### Point defects in crystals that contain tungsten: maximum shift of a host atom and density of states near the Fermi level

All 10 point defects in crystals that contain tungsten in the table were run through the unnamed plane-wave code with r2SCAN to obtain their maximum shift of a host atom and density of states near the Fermi level.

```
crystal     crystal structure                                                     defect  max. shift of a host atom (Å)  DOS within 0.4 eV of the Fermi level (states/eV per atom)
Nb2WSi3C6                P3m1                 Si vacancy (site 1 of 3), cell of 47 atoms                           0.27                                                      0.297
RuW                   WC type                         Ru-on-W antisite, cell of 36 atoms                           0.03                                                      0.801
Ta8W                   I4/mmm                 Ta vacancy (8-fold site), cell of 26 atoms                           0.13                                                      1.136
Nb4WCN4                  P3m1                 Nb vacancy (site 2 of 4), cell of 39 atoms                           0.24                                                      0.145
Ti7WC4                    R3m         C vacancy (next to 5 Ti and 1 W), cell of 23 atoms                           0.11                                                      0.657
TaWN2                   P-6m2                           N interstitial, cell of 37 atoms                           0.68                                                      0.336
Ti3Al8W                  Amm2  Al vacancy (next to 8 Al, 2 Ti and 2 W), cell of 35 atoms                           0.10                                                      0.459
WMo7N8                   Pmm2                           N interstitial, cell of 33 atoms                           0.81                                                      0.359
TiW2B6                   R-3m                           H interstitial, cell of 37 atoms                           0.07                                                      0.353
TiNbAl12W2             I4/mmm                         Ti-on-W antisite, cell of 32 atoms                           0.02                                                      0.232
```

At the top of the range sits the N interstitial in WMo7N8, with a maximum shift of a host atom of 0.81 Å. The Ti-on-W antisite in TiNbAl12W2 is at the bottom with 0.02 Å. No clear relation between maximum shift of a host atom and density of states near the Fermi level shows up in this table. Among the 3 crystals that contain nitrogen, the mean maximum shift of a host atom comes to 0.58 Å, while the others have a mean of 0.10 Å.